Films that contain barium compared by mean nearest-neighbour distance and ionisation energy

Here are 10 films that contain barium, each with its mean nearest-neighbour distance and ionisation energy as calculated by PBE. The calculations were run in Quantum ESPRESSO.

```
crystal,crystal structure,film,mean nearest-neighbour distance (Å),ionisation energy (eV)
BaCl2(110),fluorite,10.3 Å,3.0915,6.23
BaSrZr2O6(100),I-42m,8.8 Å,2.1489,5.73
Ba2ScTaS6(11-20),R-3,3.5 Å,2.5094,5.38
BaAg2SnS4(001),I222,12.5 Å,2.5425,4.98
BaSn2PbO6(100),I-42m,5.8 Å,2.1169,4.92
Ba2LaNbO6(010),C2/m,6.1 Å,2.1460,4.58
BaS2(100),Cmmm,4.3 Å,2.4114,3.98
Ba3ZnP2S(110),P4/mmm,13.2 Å,2.7247,3.35
Ba2Sn(010),Pnma,11.4 Å,3.4750,2.44
BaZrO2(11-20),R3m,5.6 Å,2.0908,2.15
```

There is no evident pattern connecting the ionisation energy with the mean nearest-neighbour distance among these crystals. No crystal here exceeds Ba2Sn(010) in mean nearest-neighbour distance, which reaches 3.4750 Å, and none falls below BaZrO2(11-20), at 2.0908 Å.